Films with (110) faces: work function and density of states near the Fermi level

The work function and density of states near the Fermi level of 8 films with (110) faces are given below. Each value is a calculated result. The calculations used PBE in Quantum ESPRESSO.

```
crystal         crystal structure                     film  work function (eV)  DOS within 0.2 eV of the Fermi level (states/eV per atom)
CaMg3Cd2(110)                   –   8 Å, Ca at the surface               2.494                                                       0.50
HfC(110)                        –  10 Å, Hf at the surface               3.520                                                       0.30
Ti2Al3Ni5(110)                  –  10 Å, Ti at the surface               4.088                                                       0.61
LiInO(110)                      –   9 Å, In at the surface               4.111                                                       0.16
TaV4(110)                    C2/m                    8.1 Å               4.206                                                       1.46
WSiGe(110)                   I4mm                    9.2 Å               4.373                                                       0.62
NbMo(110)                       –   9 Å, Mo at the surface               4.391                                                       0.95
RhRe(110)                       –  10 Å, Rh at the surface               4.913                                                       1.23
```

The highest density of states near the Fermi level belongs to TaV4(110), with 1.46 states/eV per atom. The lowest belongs to LiInO(110), with 0.16 states/eV per atom. Crystals with a higher density of states near the Fermi level mostly have a larger work function as well. This is a tendency, not a strict rule. An exception: CaMg3Cd2(110) has a density of states near the Fermi level of 0.50 states/eV per atom, above the 0.16 states/eV per atom of LiInO(110). Its work function, 2.494 eV, is smaller than the 4.111 eV of LiInO(110). TaV4(110) and NbMo(110) likewise go against the tendency. The density of states near the Fermi level of TaV4(110) (1.46 states/eV per atom) is higher than that of NbMo(110) (0.95 states/eV per atom). Even so, the work function of TaV4(110) (4.206 eV) is smaller than that of NbMo(110) (4.391 eV).